Volume per atom, density and Fermi velocity in crystals that contain germanium

The table below lists the volume per atom, density and Fermi velocity of 7 crystals that contain germanium, all calculated with PBE+D3 in CP2K 2026.2.

```
crystal,structure,volume per atom (Å³),density (g/cm³),mean Fermi velocity (×10⁵ m/s)
LiSiGe,R3m,18.5,3.22,7.703
CaSiGe,R3m,22.9,3.40,4.280
BaSiGe,R3m,28.2,4.67,3.784
SnGeSiC,Pmm2,18.4,5.22,8.200
GeSn2C,R3m,20.5,6.52,9.186
GaGeSn2,Cm,23.6,6.68,8.884
GeSn2Sb,Cm,26.4,6.79,8.953
```

Of all the entries, BaSiGe shows the lowest Fermi velocity and GeSn2C the highest, with values of 3.784 ×10⁵ m/s and 9.186 ×10⁵ m/s respectively. Crystals with a higher density tend to have a higher Fermi velocity as well, although the relation is not strict. The comparison of BaSiGe with LiSiGe runs against this pattern. Although BaSiGe has a higher density (4.67 g/cm³ versus 3.22 g/cm³), its Fermi velocity of 3.784 ×10⁵ m/s is lower than that of LiSiGe (7.703 ×10⁵ m/s). The 4 crystals that contain tin have a mean Fermi velocity of 8.806 ×10⁵ m/s, compared with 5.256 ×10⁵ m/s for the others.